# Table of formation energy, density of states near the Fermi level, density and mean nearest-neighbour distance for crystals of space group P-6m2

Using VASP 6.6.1, the formation energy, density of states near the Fermi level, density and mean nearest-neighbour distance of 7 crystals of space group P-6m2 were calculated with PBEsol. The results are tabulated below.

| crystal | formation energy (eV/atom) | DOS within 0.2 eV of the Fermi level (states/eV per atom) | density (g/cm³) | mean nearest-neighbour distance (Å) |
|---|---|---|---|---|
| Al2CdSiO6 | -2.02 | 0.06 | 4.290 | 1.85 |
| Sc2CuSiN4 | -0.83 | 0.47 | 4.303 | 1.94 |
| Cr4MoN5 | -0.68 | 0.69 | 7.509 | 2.02 |
| TiTaCo6 | -0.26 | 1.17 | 10.720 | 2.44 |
| Pd2Ru2SiGe | -0.22 | 0.72 | 10.410 | 2.50 |
| TaAl6W | -0.05 | 0.61 | 7.118 | 2.77 |
| Hg3AsP | 0.24 | 0.29 | 9.178 | 2.60 |

Where the formation energy is higher, the mean nearest-neighbour distance is usually larger too. One exception is given by Hg3AsP and TaAl6W, with values of formation energy of 0.24 eV/atom and -0.05 eV/atom and values of mean nearest-neighbour distance of 2.60 Å and 2.77 Å. Here the crystal with the higher formation energy, Hg3AsP, has the smaller mean nearest-neighbour distance. Of the listed crystals, TaAl6W has the largest mean nearest-neighbour distance, at 2.77 Å, and Al2CdSiO6 the smallest, at 1.85 Å.